A table of formation energy and density for crystals of space group P3m1

Using UPET 0.3.1 with PET-MAD-S 1.6, the formation energy and density were calculated for 16 crystals of space group P3m1. The table below shows what came out. Unlike the other columns, the mean atomic mass needs no calculation of this kind. We can work it out from the formula alone.

```
crystal     formation energy (eV/atom)  mean atomic mass (u)  density (g/cm³)
Cu6SeS5                         -0.282                  51.7              5.0
Ti2TaSi3C6                      -0.256                  36.1              5.1
Ti2VCN2                         -1.495                  31.1              5.5
TaNbP2                          -0.186                  84.0              7.1
LiInTe2                         -0.729                  94.2              4.8
GaIn5As6                        -0.368                  91.1              5.5
Hg3SeS2                         -0.231                 124.1              7.5
Hf2Ta                            0.118                 179.3             14.5
TaSiGe2                          0.577                  88.6              6.5
Hg3TeS2                         -0.184                 132.2              7.6
AlIn2Sb2P                       -0.222                  88.5              4.9
ZnHg3Se2S2                      -0.373                 111.2              7.1
GaAlSb2                         -0.236                  85.1              4.8
Sc2AlGaN4                       -1.478                  30.3              4.0
MgCdTe2                         -0.835                  98.0              4.7
Nb2WMo3                         -0.042                 109.6             11.0
```

The formation energy and the density tend to go together here. In most cases, a crystal whose formation energy is higher also has a density that is higher, although there can be exceptions. One exception is given by AlIn2Sb2P and ZnHg3Se2S2, with values of formation energy of -0.222 eV/atom and -0.373 eV/atom and values of density of 4.9 g/cm³ and 7.1 g/cm³. Here the crystal with the higher formation energy, AlIn2Sb2P, has the lower density. Let us look at one more case that does not follow the pattern. For GaAlSb2 the formation energy is -0.236 eV/atom and for Ti2VCN2 it is -1.495 eV/atom, so GaAlSb2 has the higher formation energy. Even so, its density of 4.8 g/cm³ is lower than the value of 5.5 g/cm³ for Ti2VCN2.